Below are 14 films that contain tungsten. For each, the density of states near the Fermi level and work function were calculated with PBEsol, using Quantum ESPRESSO 7.5. Each structure had first been relaxed with a different method, PBE.

| crystal | crystal structure | film | DOS within 0.2 eV of the Fermi level (states/eV per atom) | work function (eV) |
|---|---|---|---|---|
| WN(10-10) | – | 8 Å, W at the surface | 0.52 | 4.5 |
| Pt2W5Si5Ge3(110) | – | 12 Å, Pt at the surface | 0.54 | 5.1 |
| WSiGe(110) | – | 12 Å, Ge at the surface | 0.63 | 4.4 |
| TaW2N3(10-10) | – | 8 Å, Ta at the surface | 0.67 | 4.3 |
| Ta3W2N5(10-10) | – | 8 Å, W at the surface | 0.75 | 4.6 |
| TaWMo(100) | Fmm2 | 8.0 Å | 1.02 | 4.2 |
| W2B(101) | I4/mcm | 9.1 Å | 0.61 | 4.5 |
| W3Mo2(100) | C2/m | 19.5 Å | 0.65 | 4.4 |
| Ni4W(001) | I4/m | 7.1 Å | 0.95 | 4.9 |
| NbWMo(010) | Fmm2 | 6.8 Å | 1.14 | 4.8 |
| MgW(100) | Cmmm | 11.8 Å | 0.79 | 3.7 |
| InW2N3(10-10) | – | 8 Å, In at the surface | 0.42 | 3.8 |
| W2Mo(001) | Fmmm | 13.5 Å | 0.64 | 4.9 |
| W2MoSi6(010) | Fmmm | 7.9 Å | 0.60 | 4.5 |

The work function spans a range from 3.7 eV for MgW(100) to 5.1 eV for Pt2W5Si5Ge3(110). In this table, the work function and the density of states near the Fermi level show no clear relation.